# Computed formation energy, density of states near the Fermi level, electron mean free path at 300 K and basal-plane phonon-limited resistivity at 300 K for crystals of space group P6_3/mmc that contain boron

The table below lists the formation energy, density of states near the Fermi level, electron mean free path at 300 K and basal-plane phonon-limited resistivity at 300 K of 6 crystals of space group P6_3/mmc that contain boron, all calculated with PBEsol in the unnamed plane-wave code.

```
crystal  formation energy (eV/atom)  DOS within 0.2 eV of the Fermi level (states/eV per atom)  electron mean free path at 300 K (nm)  basal-plane phonon-limited resistivity at 300 K (μΩ cm)
Zr2RuB                       -0.232                                                        0.9                                      2                                                     62.2
Ti2AlB                       -0.363                                                        0.7                                      4                                                     24.6
Ti2InB                       -0.408                                                        0.6                                      6                                                     16.0
RuB2                         -0.315                                                        0.4                                      6                                                     91.6
OsB2                         -0.232                                                        0.3                                      4                                                     59.4
ReB2                         -0.465                                                        0.2                                     18                                                     12.1
```

As a rule, though not a strict one, the electron mean free path at 300 K decreases as the formation energy increases. Compare RuB2 and Ti2AlB. RuB2 has the higher formation energy, -0.315 eV/atom against -0.363 eV/atom, yet the electron mean free path at 300 K of RuB2, at 6 nm, is longer than the 4 nm of Ti2AlB.